Elastic constant C13, elastic constant C11 and mean nearest-neighbour distance in crystals of space group P-3m1 that contain tellurium

This table covers 8 crystals of space group P-3m1 that contain tellurium. Its columns hold the elastic constant C13, elastic constant C11 and mean nearest-neighbour distance, which we obtain from PBE+D3(BJ) calculations in the unnamed plane-wave code.

```json
[
  {"crystal": "HfSnTe4", "C13 (GPa)": 16.49, "C11 (GPa)": 72, "mean nearest-neighbour distance (Å)": 2.913},
  {"crystal": "Bi3Te2O", "C13 (GPa)": 30.50, "C11 (GPa)": 79, "mean nearest-neighbour distance (Å)": 2.857},
  {"crystal": "Bi3Te2Se", "C13 (GPa)": 29.23, "C11 (GPa)": 79, "mean nearest-neighbour distance (Å)": 3.035},
  {"crystal": "Bi3Te2S", "C13 (GPa)": 27.83, "C11 (GPa)": 80, "mean nearest-neighbour distance (Å)": 2.993},
  {"crystal": "HfTiTe4", "C13 (GPa)": 17.79, "C11 (GPa)": 81, "mean nearest-neighbour distance (Å)": 2.811},
  {"crystal": "Re2TeSe3", "C13 (GPa)": 30.98, "C11 (GPa)": 91, "mean nearest-neighbour distance (Å)": 2.554},
  {"crystal": "Mo2TeSe3", "C13 (GPa)": 13.99, "C11 (GPa)": 172, "mean nearest-neighbour distance (Å)": 2.561},
  {"crystal": "W2TeSe3", "C13 (GPa)": 13.64, "C11 (GPa)": 187, "mean nearest-neighbour distance (Å)": 2.569}
]
```

We find the highest elastic constant C11 for W2TeSe3, at 187 GPa, and the lowest elastic constant C11 for HfSnTe4, at 72 GPa. Where the elastic constant C11 is higher, the mean nearest-neighbour distance tends to be smaller. The tendency fails for W2TeSe3 against Re2TeSe3: the elastic constant C11 of W2TeSe3 is higher (187 GPa versus 91 GPa), and still its mean nearest-neighbour distance is larger (2.569 Å versus 2.554 Å). If we take the 4 crystals that contain selenium, their elastic constant C11 averages 132 GPa. The rest average 78 GPa. We follow one element down its group in Bi3Te2O 79 GPa, Bi3Te2S 80 GPa, Bi3Te2Se 79 GPa. The elastic constant C11 changes direction along the way.